**Summary of maximum shift of a host atom, gap between filled and empty levels and outward shift of the neighbours across point defects in crystals that contain oxygen**

You'll find 13 point defects in crystals that contain oxygen listed below together with their maximum shift of a host atom, gap between filled and empty levels and outward shift of the neighbours, each calculated with PBEsol using the unnamed code.

```
crystal    crystal structure                                                                                              defect  max. shift of a host atom (Å)  gap between filled and empty levels (eV)  mean outward shift of neighbours (Å)
Ba2ZrTiO6               Pmm2                                                                        Ti vacancy, cell of 39 atoms                            0.3                                     0.000                                  0.20
NaLiNb2O6                 R3                                                                 Na-on-Li antisite, cell of 40 atoms                            0.1                                     3.087                                  0.07
GeSnO4                  Cmmm                                                                 Sn-on-Ge antisite, cell of 24 atoms                            0.1                                     1.297                                  0.11
NbSbO4                Pna2_1                                                                        Sb vacancy, cell of 47 atoms                            1.0                                     0.000                                  0.22
Ti2ZnCdO6                 R3                                                                 Zn-on-Cd antisite, cell of 40 atoms                            0.2                                     3.107                                 −0.11
AlInCu2O4               C2/m  O vacancy (next to 2 Al, 1 Cu and 1 In), −0.5% biaxial strain in the (001) plane, cell of 31 atoms                            0.8                                     1.517                                 −0.10
Si2SnO6                   C2                                                           O vacancy (site 3 of 3), cell of 35 atoms                            0.5                                     3.171                                 −0.24
MoO3                  P2_1/c                                                           O vacancy (site 2 of 6), cell of 31 atoms                            0.5                                     0.000                                  0.48
LuV4AgO12                P-1                                                           O vacancy (site 6 of 6), cell of 35 atoms                            0.2                                     0.218                                  0.17
Ba2LaNbO6               I4/m                                                                 Ba-on-La antisite, cell of 40 atoms                            0.1                                     0.000                                  0.10
AlPO4                    I-4                         Al-on-P antisite, −1.5% biaxial strain in the (001) plane, cell of 48 atoms                            0.3                                     0.606                                  0.17
Y2Hf2O7                 C2/m                                                           O vacancy (2-fold site), cell of 32 atoms                            0.2                                     1.824                                 −0.17
CuPbAsO4                 P-1                                                                 Cu-on-Pb antisite, cell of 28 atoms                            0.7                                     0.033                                  0.04
```

The O vacancy in MoO3 has the largest outward shift of the neighbours in the table, at 0.48 Å, and the O vacancy in Si2SnO6 the smallest, at −0.24 Å. On the whole, crystals with a larger outward shift of the neighbours have a smaller gap between filled and empty levels, though not without exceptions. The Sn-on-Ge antisite in GeSnO4 has a larger outward shift of the neighbours than the Cu-on-Pb antisite in CuPbAsO4 (0.11 Å against 0.04 Å), but its gap between filled and empty levels, 1.297 eV, is larger than that of the Cu-on-Pb antisite in CuPbAsO4, 0.033 eV.